## Point defects in crystals that contain tantalum: maximum gap near the Fermi level and maximum atomic spin moment

I computed maximum gap near the Fermi level and maximum atomic spin moment for 11 point defects in crystals that contain tantalum with PBE, using CP2K. The results are in the table. Before computing the values, I relaxed the structures with r2SCAN.

\begin{tabular}{lrrrr}
\hline
crystal & crystal structure & defect & max. gap near the Fermi level (eV) & max. spin moment of an atom (μB) \\
\hline
TaNbO5 & P1 & Ti-doped, cell of 42 atoms & 2.654 & 0.1 \\
TaInO4 & P2/c & In vacancy, cell of 23 atoms & 2.905 & 0.7 \\
ScTaSi2O8 & I-4m2 & Sb-doped, cell of 36 atoms & 2.554 & 0.6 \\
YScTa2O8 & P2 & Hf-doped, cell of 48 atoms & 4.168 & 0.2 \\
TaAlO4 & Cmmm & Si-doped, cell of 24 atoms & 1.132 & 0.5 \\
KTaO3 & cubic perovskite & Ta vacancy, cell of 34 atoms & 2.256 & 0.7 \\
TaNb3Al4O16 & Immm & Ge-doped, cell of 24 atoms & 0.902 & 0.5 \\
TaCu3Se4 & P-43m & Ta vacancy, cell of 31 atoms & 1.110 & 0.2 \\
YTaO4 & P2/c & Y vacancy, cell of 23 atoms & 3.004 & 0.6 \\
Ta3VO10 & Amm2 & Hf-doped, cell of 42 atoms & 1.745 & 0.3 \\
LaYTa2O8 & C2 & Ta vacancy (site 1 of 2), cell of 23 atoms & 2.998 & 0.4 \\
\hline
\end{tabular}

Of all entries, Hf-doped YScTa2O8 has the largest maximum gap near the Fermi level (4.168 eV) and Ge-doped TaNb3Al4O16 the smallest (0.902 eV). Sorting by maximum gap near the Fermi level gives no clear order in the maximum atomic spin moment.